Effective electron mass, mean nearest-neighbour distance and band gap for a set of crystals that contain sulfur

Below you will find 9 crystals that contain sulfur with their effective electron mass, mean nearest-neighbour distance and band gap, all of them computed with optB86b-vdW in VASP.

| crystal | electron mass (mₑ) | mean nearest-neighbour distance (Å) | band gap (eV) |
|---|---|---|---|
| TiSnS4 (P-3m1) | 0.7 | 2.51 | 0.354 |
| PtSnSe2S2 (Pm) | 0.7 | 2.49 | 0.448 |
| WMoSe2S2 (P-6m2) | 0.6 | 2.48 | 0.616 |
| Hf3Se2S4 (P3m1) | 0.5 | 2.57 | 0.519 |
| MgPbS2 (P3m1) | 0.5 | 2.55 | 1.125 |
| Pb4TeSeS2 (Pm) | 0.4 | 2.91 | 0.403 |
| Mg5Se3S2 (I-4m2) | 0.2 | 2.51 | 2.767 |
| BeCdSeS (P3m1) | 0.2 | 2.30 | 0.939 |
| Zn2AlAgSe2S2 (Fmm2) | 0.1 | 2.36 | 1.379 |

As a rule, a larger effective electron mass goes with a smaller band gap in this table, with some exceptions. WMoSe2S2 and Pb4TeSeS2 go against this. The effective electron mass of WMoSe2S2 is larger (0.6 mₑ against 0.4 mₑ), but its band gap is larger than that of Pb4TeSeS2 (0.616 eV against 0.403 eV).